Computed values of the distance to the site's neighbours and gap between filled and empty levels are given for 11 vanadium-doped crystals. We used PBE within VASP.

```
crystal,crystal structure,defect,mean distance to neighbours (Å),gap between filled and empty levels (eV)
Sn2Se3S,–,"V-doped, sheet, cell of 36 atoms",2.5561,0.000
HgTe,P3_121,"V-doped, cell of 24 atoms",2.7776,0.131
BaTiO3,R3m,"V-doped, cell of 35 atoms",1.8436,0.089
WMoO6,Amm2,"V-doped, cell of 32 atoms",1.7832,0.000
ZrSi5N8,I-4,"V-doped, cell of 28 atoms",1.9011,0.158
SiC,P6_3mc,"V-doped, cell of 48 atoms",1.9653,0.000
MgZn2HgTe4,P-4m2,"V-doped, cell of 32 atoms",2.7043,0.000
Na2WO4,spinel,"V-doped, cell of 28 atoms",1.7321,0.000
WTeO6,R-3,"V-doped, +1% biaxial strain in the (0001) plane, cell of 32 atoms",1.8976,0.000
SiGeO4,Pnc2,"V-doped, cell of 24 atoms",1.9250,0.241
Si3N4,I-43d,"V-doped, cell of 28 atoms",1.8799,0.263
```

The table gives no clear link between the gap between filled and empty levels and the distance to the site's neighbours. We separate the 3 crystals that contain tellurium from the rest. Their mean distance to the site's neighbours is 2.4598 Å, against 1.9483 Å for the others.